Formation energy and band gap in a set of crystals that contain germanium

The table gives the formation energy and band gap of 7 crystals that contain germanium, all of which I computed at the WC level using Quantum ESPRESSO. With WC, calculated band gaps generally come out below the measured ones.

```
crystal	structure	formation energy (eV/atom)	band gap (eV)
SiGe4Sn3	P-43m	0.05	0.00
NbGe3	I4/mmm	0.07	0.00
GeSe	rock salt	-0.25	0.00
Al3Co4Ge	Pmmm	-0.47	0.00
Ta3SiGe4	P-43m	0.89	0.00
GeS2	I-42d	-0.33	2.32
GeC2N4	Pn-3m	0.24	4.53
```

Ta3SiGe4 shows the highest formation energy in the table, 0.89 eV/atom, while Al3Co4Ge shows the lowest, −0.47 eV/atom. I find no clear relation between the formation energy and the band gap in this set.